For 15 crystals that contain zirconium, the table gives the densities as calculated with LDA in GPAW 26.7.0. The mean atomic mass requires no calculation beyond the formula.

```
crystal      structure  mean atomic mass (u)  density (g/cm³)
ZrSiO4           F-43m                 30.55             2.22
ZrS2            P6_3mc                 51.78             4.03
ZrSiO4        I4_1/amd                 30.55             4.77
Sr2ZrTiO6        Fm-3m                 41.03             5.45
ZrTiSiGe          Pmm2                 59.95             6.12
ZrHfSiGeO8       I-4m2                 41.54             6.26
CaZr2PbO6         Pmm2                 52.57             6.39
ZrFe2Si2        I4/mmm                 51.82             6.55
Zr2TiWSi4           Pm                 65.81             7.12
ZrCo6Si5Ge        P6mm                 50.61             7.21
Zr2HfGeO8          I-4                 46.80             7.41
ZrNbC2          P4/mmm                 52.04             7.50
ZrHfAl            Ima2                 98.90             8.43
ZrNi3       Cu3Au type                 66.83             9.09
ZrHf           WC type                134.86            10.52
```

In most cases, a crystal whose density is higher also has a higher mean atomic mass. Compare Zr2HfGeO8 with ZrTiSiGe: the density is 7.41 g/cm³ and 6.12 g/cm³, so Zr2HfGeO8 has the higher density. The mean atomic mass of Zr2HfGeO8 (46.80 u) is nevertheless lower than that of ZrTiSiGe (59.95 u). Although the atoms of ZrTiSiGe are heavier on average than those of Zr2HfGeO8, the density of ZrTiSiGe is lower. This follows from the volume per atom, which is 16.272 Å³ for ZrTiSiGe and 10.489 Å³ for Zr2HfGeO8. Since density is mean atomic mass over volume per atom, the larger volume accounts for the difference. Of the crystals in the table, 4 contain hafnium. Their mean density is 8.15 g/cm³, against 6.04 g/cm³ for the remaining ones. The density ranges from 2.22 g/cm³ for ZrSiO4 (F-43m) to 10.52 g/cm³ for ZrHf.